Densities of crystals of space group P6/mmm from calculation

For 11 crystals of space group P6/mmm, the densities listed here were calculated with AM05, using VASP. The mean atomic mass is given by the chemical formula alone and was not calculated.

```
crystal   density (g/cm³)  mean atomic mass (u)
W                  19.055                183.84
LaIr3Ge2           13.695                143.47
Li3N                1.309                  8.71
In2Ni3Sb            8.734                 87.91
NiGe                7.951                 65.66
Zr                  6.804                 91.22
MoGe                7.918                 84.29
LaAu2              12.761                177.62
In2Ni3Ag            8.674                 85.60
HfB2               11.428                 66.70
FeGe                7.778                 64.24
```

Between Li3N and W lies the full spread in density, from 1.309 g/cm³ to 19.055 g/cm³. Where the density is higher, the mean atomic mass is usually higher too.

Against this tendency, HfB2 has a higher density than Zr (11.428 g/cm³ against 6.804 g/cm³) but a lower mean atomic mass (66.70 u against 91.22 u). Zr is the less dense of the two despite its heavier atoms, because they take up more room (a volume per atom of 22.3 Å³ against 9.7 Å³ for HfB2).